Computed values for crystals that contain nickel: volume per atom and Young's modulus

Calculated volume per atom and Young's modulus are given for 15 crystals that contain nickel. The calculations were done with PET-OMat-S in UPET 0.3.1.

```
crystal	structure	volume per atom (Å³)	Young's modulus (GPa)
Ni2RhRu	P3m1	12.6	245
NiPt2Ru	P4/mmm	14.3	259
Ni2BiAsP2	P2_1	16.6	121
MnNiPd2	Pmm2	13.9	139
ZrCoNiSi2	I-4m2	13.6	205
Fe2Ni2PdIr3	Pmm2	13.1	267
NiPtGe	Pmn2_1	14.4	72
ScMnNi2P2	Pmc2_1	12.9	181
NiO	rock salt	9.4	231
MnFeNi9Pd	P4mm	11.4	225
CdNiSn2	P-3m1	21.9	74
FeNi2B3	C2/m	8.0	316
TiNiPt2Si4	Pm	14.7	136
Fe2CoNi3Pd2	Pmm2	12.3	202
Al4CoNi3	Im-3m	11.9	179
```

Of all entries, the Young's modulus of FeNi2B3 is highest (316 GPa). That of NiPtGe is lowest (72 GPa). When the crystals are compared, a higher Young's modulus is usually matched by a smaller volume per atom. One exception is NiPt2Ru compared with Al4CoNi3: NiPt2Ru has the higher Young's modulus of the two (259 GPa against 179 GPa), yet its volume per atom is larger (14.3 Å³ against 11.9 Å³). If only the 4 crystals that contain iron are taken, the mean Young's modulus is 252 GPa. For the others, the mean is 167 GPa.